I calculated the electron affinity, minimum direct gap and ionisation energy of 9 films that contain magnesium with LAK, using VASP, and the values are collected below. The geometries used here had been relaxed with r2SCAN in advance.

```
crystal	crystal structure	film	electron affinity (eV)	minimum direct gap (eV)	ionisation energy (eV)
MgF2(101)	rutile	10.3 Å	2.05	6.84	8.88
MgHf2O5(001)	Cmcm	10.4 Å	1.79	4.15	5.73
MgSiN2(010)	Pna2_1	16.2 Å	2.11	3.81	5.71
MgGeO3(001)	Pnma	7.4 Å	4.49	2.57	7.05
MgHg2S3(11-20)	P3m1	4.1 Å	3.97	2.23	6.20
MgZn2O3(010)	Imm2	19.4 Å	4.17	2.23	6.35
MgBe2As2(11-20)	P-3m1	7.5 Å	3.46	1.56	5.00
MgHg2Te3(100)	I-4m2	9.2 Å	4.04	1.28	5.31
Mg3Se2S(10-10)	P-3m1	13.1 Å	3.55	1.16	4.70
```

MgF2(101) has the largest minimum direct gap in the table (6.84 eV), and Mg3Se2S(10-10) has the smallest minimum direct gap (1.16 eV). Crystals with a larger minimum direct gap mostly have a higher ionisation energy as well. One exception is MgSiN2(010): its minimum direct gap is larger than that of MgZn2O3(010) (3.81 eV against 2.23 eV), yet its ionisation energy is lower (5.71 eV against 6.35 eV).